Below are 9 crystals of space group P-6m2. Their maximum zone-centre phonon frequency without LO shift, formation energy, volume per atom and elastic constant C11 were calculated using SevenNet-0 as implemented in SevenNet.

```
crystal    max. phonon at Γ, no LO shift (cm⁻¹)  formation energy (eV/atom)  volume per atom (Å³)  C11 (GPa)
Sc2AlBiO6                                835.92                     −2.5784                  13.2        202
TaInO2                                   607.95                     −1.7818                  15.1        211
TiNbN2                                   597.92                     −1.3099                  10.5        521
Ta3Nb2N5                                 604.73                     −1.0117                  11.0        484
Sc2AgGeN4                                582.37                     −0.6114                  13.4        204
TaRh6Mo                                  191.88                     −0.4459                  14.7        320
InAu2Sb                                  105.56                     −0.1378                  23.8         66
Ag2BiSb                                  171.06                      0.1074                  25.4         53
Cr6GaBi                                  276.81                      0.3210                  13.7        165
```

- In most cases a crystal with a higher elastic constant C11 has a smaller volume per atom.
- Compare TaRh6Mo and Sc2AlBiO6: 320 GPa against 202 GPa for the elastic constant C11, but 14.7 Å³ against 13.2 Å³ for the volume per atom, so the volume per atom of TaRh6Mo is larger despite its higher elastic constant C11.
- The tendency also fails for TaInO2 and Cr6GaBi, where TaInO2 has the higher elastic constant C11, at 211 GPa against 165 GPa, while its volume per atom of 15.1 Å³ is larger than the 13.7 Å³ of Cr6GaBi.
- Of these crystals, TiNbN2 has the highest elastic constant C11, at 521 GPa, whilst Ag2BiSb has the lowest elastic constant C11, at 53 GPa.
- The mean elastic constant C11 is 403 GPa for the 3 crystals that contain nitrogen and 170 GPa for the others.